### Table of mean nearest-neighbour distance, formation energy and density for crystals of space group P422

The mean nearest-neighbour distance, formation energy and density given here for 9 crystals of space group P422 are results of PBEsol calculations carried out with VASP. The mean atomic mass is not a calculated result but follows from the formula.

| crystal | mean nearest-neighbour distance (Å) | formation energy (eV/atom) | mean atomic mass (u) | density (g/cm³) |
|---|---|---|---|---|
| Cr8BC3 | 2.110 | -0.1365 | 38.6 | 7.28 |
| Zn2Al8NiCu | 2.503 | -0.1569 | 39.1 | 4.35 |
| TiAl8CoCu2 | 2.504 | -0.1719 | 37.5 | 4.15 |
| Cr8B3C | 2.132 | -0.3298 | 38.4 | 7.08 |
| KNa3In4Te8 | 2.993 | -0.5830 | 99.3 | 5.34 |
| ZrHfTi2Se8 | 2.514 | -0.9472 | 83.1 | 6.25 |
| ZrHfTi2S8 | 2.376 | -1.2350 | 51.8 | 4.54 |
| ZrHfSn2O8 | 2.036 | -2.6224 | 52.9 | 7.90 |
| ZrHfTi2O8 | 1.917 | -3.3632 | 41.1 | 6.62 |

A density of 7.90 g/cm³ is calculated for ZrHfSn2O8, the highest value in the table. The lowest, 4.15 g/cm³, belongs to TiAl8CoCu2. The density mostly decreases as the mean nearest-neighbour distance increases. Cr8BC3 does not follow this tendency. Compared with ZrHfTi2O8, it has the larger mean nearest-neighbour distance (2.110 Å against 1.917 Å), but the higher density (7.28 g/cm³ against 6.62 g/cm³).